# Films with (11-20) faces that contain oxygen: band gap and electron affinity

Quantum ESPRESSO calculations at the PBE level were carried out for 12 films with (11-20) faces that contain oxygen, and the resulting band gap and electron affinity are tabulated below.

```
crystal           crystal structure                    film  band gap (eV)  electron affinity (eV)
TeO3(11-20)                    R-3c                   7.6 Å            0.4                   8.141
AlInO3(11-20)                   R3m                   6.6 Å            1.6                   4.905
ZnCdO2(11-20)                  P3m1                   5.2 Å            1.1                   4.690
ScGaIn2O6(11-20)              P-6m2                   6.9 Å            1.6                   4.164
ScGaO3(11-20)                   R3c                  10.5 Å            2.7                   4.117
AlAuO2(11-20)              P6_3/mmc                   4.4 Å            0.9                   4.079
ScInCdO4(11-20)                 R3m                   8.7 Å            1.4                   4.049
Li2TaNbO6(11-20)                R-3                  10.4 Å            3.2                   3.574
MgSiO3(11-20)                   R3c                   4.9 Å            3.2                   3.009
LaLu2AlO6(11-20)                  –  8 Å, Al at the surface            3.8                   2.919
Y2O3(11-20)                   P-3m1                   3.7 Å            2.8                   1.833
BaSrO2(11-20)                     –  8 Å, Ba at the surface            1.7                   1.258
```

The largest electron affinity in the table is found for TeO3(11-20) (8.141 eV), the smallest for BaSrO2(11-20) (1.258 eV). Where the band gap is larger, the electron affinity is, as a rule, smaller. This tendency is not followed by AlInO3(11-20) and AlAuO2(11-20). Although AlInO3(11-20) has the larger band gap (1.6 eV against 0.9 eV), its electron affinity is larger (4.905 eV against 4.079 eV).